### Crystals that contain tungsten: Young's modulus and minimum optical phonon frequency

We calculate the Young's modulus and minimum optical phonon frequency of 11 crystals that contain tungsten with PET-MAD-S 1.6, using UPET, and collect the results below.

\begin{tabular}{lrr}
\hline
crystal & Young's modulus (GPa) & min. optical phonon at Γ (cm⁻¹) \\
\hline
NbW2Ge6 (C222) & 279.90 & 111 \\
TaW2Mo2 (Cm) & 258.72 & 126 \\
ReWO6 (P4/mmm) & 321.28 & -58 \\
W3MoS12 (P4/mmm) & 91.70 & -57 \\
BaW2Se6 (C2/m) & 55.65 & 29 \\
Ta2W3CN4 (Cm) & 421.88 & 104 \\
NbWCO (Pmma) & 227.97 & -216 \\
ZrHfW2Mo2 (Imm2) & 212.35 & 126 \\
CuIr2W (P4/mmm) & 301.34 & 101 \\
NbW5 (Cmmm) & 276.02 & 58 \\
WMo2N3 (Cm) & 431.56 & 102 \\
\hline
\end{tabular}

The Young's modulus gives no useful indication of the minimum optical phonon frequency here. A negative frequency in the phonon table stands for an imaginary frequency. An imaginary mode means the structure is not stable in this form.